Crystals that contain gallium: Young's modulus and elastic constant C11

The table below lists the Young's modulus and elastic constant C11 of 9 crystals that contain gallium, as calculated with MACE-MPA-0 in MACE.

| crystal | structure | Young's modulus (GPa) | C11 (GPa) |
|---|---|---|---|
| Ga4In2Au3 | P-3m1 | 37 | 81.92 |
| GaInS3 | R3c | 30 | 97.21 |
| GaIn6P7 | R3m | 77 | 113.01 |
| GaInAsN | R3m | 77 | 129.78 |
| Ca6GaN5 | P6_3/mcm | 78 | 143.98 |
| La2YGaO6 | R-3 | 115 | 224.00 |
| Mn3Ga2Co3 | R-3m | 130 | 248.88 |
| Al4GaCuO8 | F-43m | 232 | 280.37 |
| YSc2GaN4 | P4/mmm | 272 | 329.09 |

Of the crystals in the table, YSc2GaN4 has the highest Young's modulus, at 272 GPa, and GaInS3 the lowest, at 30 GPa. In most cases, the crystals whose elastic constant C11 is higher are also those whose Young's modulus is higher. Consider, as a counterexample, GaInS3 and Ga4In2Au3. The elastic constant C11 is 97.21 GPa for GaInS3 and 81.92 GPa for Ga4In2Au3, whereas the Young's modulus is 30 GPa and 37 GPa, so the Young's modulus of GaInS3 is lower despite its higher elastic constant C11. For the 4 crystals that contain indium, the mean Young's modulus amounts to 55 GPa, compared with 165 GPa for the remainder of the table.

Calculations such as these cannot tell us whether every crystal listed can actually be made, and some are known only on paper.